Films that contain germanium: minimum direct gap, ionisation energy and electron affinity

This update covers 10 films that contain germanium, with the minimum direct gap, ionisation energy and electron affinity of each calculated with r2SCAN in VASP 6.6.1. The crystal structures were relaxed beforehand with PBEsol.

```
crystal           crystal structure             film  minimum direct gap (eV)  ionisation energy (eV)  electron affinity (eV)
SiGeO4(110)                  I4_1md            4.3 Å                    3.685                   9.094                   5.411
MgGeO3(100)                    C2/m           12.4 Å                    3.674                   8.298                   4.723
GeS2(110)                     I-42d           11.8 Å                    2.381                   6.914                   4.539
PtGeO3(010)                      Cc           17.6 Å                    0.720                   5.942                   5.280
HgGeSe2(100)                 Pmn2_1            7.8 Å                    0.630                   5.689                   5.059
Ge3Sn(010)                   P2_1/m  4.1 Å, H-capped                    3.128                   5.517                   2.780
Si2Ge3C(010)                     Cm            3.6 Å                    1.380                   5.111                   4.208
SiGeSn2(11-20)                  R3m  6.4 Å, H-capped                    1.513                   4.879                   3.529
GeTe(11-20)                     R3m           12.5 Å                    0.708                   4.745                   4.037
Ge4SnTe4S(11-20)                R3m            4.2 Å                    0.849                   4.712                   3.883
```

Of the crystals in the table, SiGeO4(110) has the highest ionisation energy, at 9.094 eV, and Ge4SnTe4S(11-20) the lowest, at 4.712 eV. On the whole, the ionisation energy follows the electron affinity upward, although some crystals may not fit the trend. GeTe(11-20) and Ge3Sn(010) go against this. The electron affinity of GeTe(11-20) is larger (4.037 eV versus 2.780 eV), but its ionisation energy, 4.745 eV, is lower than the 5.517 eV of Ge3Sn(010). A further exception is PtGeO3(010) compared with MgGeO3(100). Although the electron affinity of PtGeO3(010) is larger (5.280 eV versus 4.723 eV), its ionisation energy is lower (5.942 eV versus 8.298 eV). If we take only the 3 crystals that contain oxygen, their mean ionisation energy is 7.778 eV, while the rest of the table averages 5.367 eV.